**Table of bulk modulus, shear modulus and mean nearest-neighbour distance for crystals that contain sulfur**

Listed are 16 crystals that contain sulfur with their bulk modulus, shear modulus and mean nearest-neighbour distance, each calculated with PET-MAD-S 1.6 in UPET 0.3.1.

| crystal | structure | bulk modulus (GPa) | shear modulus (GPa) | mean nearest-neighbour distance (Å) |
|---|---|---|---|---|
| SnPbSeS | P3m1 | 24.0 | 15.78 | 2.843 |
| AlGaTeS2 | P4_3 | 31.6 | 23.24 | 2.344 |
| Sn5Te4S | I4/mmm | 39.6 | 20.06 | 3.062 |
| SnSeS | Imma | 42.8 | 25.05 | 2.631 |
| Pb4Te2SeS | P2/m | 44.7 | 22.20 | 3.107 |
| Pb7Se5S2 | C2/m | 49.7 | 23.51 | 3.032 |
| Zn4Cd8Te4Se3S5 | P1 | 51.1 | 17.61 | 2.519 |
| Pb2SeS | Imma | 51.8 | 24.62 | 3.023 |
| Zn6Te3Se2S | P31m | 54.5 | 26.42 | 2.458 |
| Sr3CaS4 | Pm-3m | 54.6 | 36.16 | 2.986 |
| CuAg3Ge4P4S4 | R3m | 68.1 | 29.55 | 2.263 |
| Zn2BeS3 | P3m1 | 80.2 | 41.40 | 2.214 |
| WS3 | P6/mmm | 84.3 | 39.68 | 2.331 |
| GaInS3 | R32 | 87.8 | 26.34 | 2.478 |
| Zr3Te2S | R32 | 103.6 | 65.90 | 2.813 |
| HfS | wurtzite | 109.7 | 31.19 | 2.472 |

At the extremes of bulk modulus stand HfS with 109.7 GPa and SnPbSeS with 24.0 GPa. A higher shear modulus mostly goes with a higher bulk modulus. The tendency does not hold for Sr3CaS4 and GaInS3: the shear modulus of Sr3CaS4 is higher (36.16 GPa against 26.34 GPa), but its bulk modulus, 54.6 GPa, is lower than that of GaInS3, 87.8 GPa. Among the crystals, 3 contain tin. Their mean bulk modulus is 35.5 GPa, that of the others 67.1 GPa.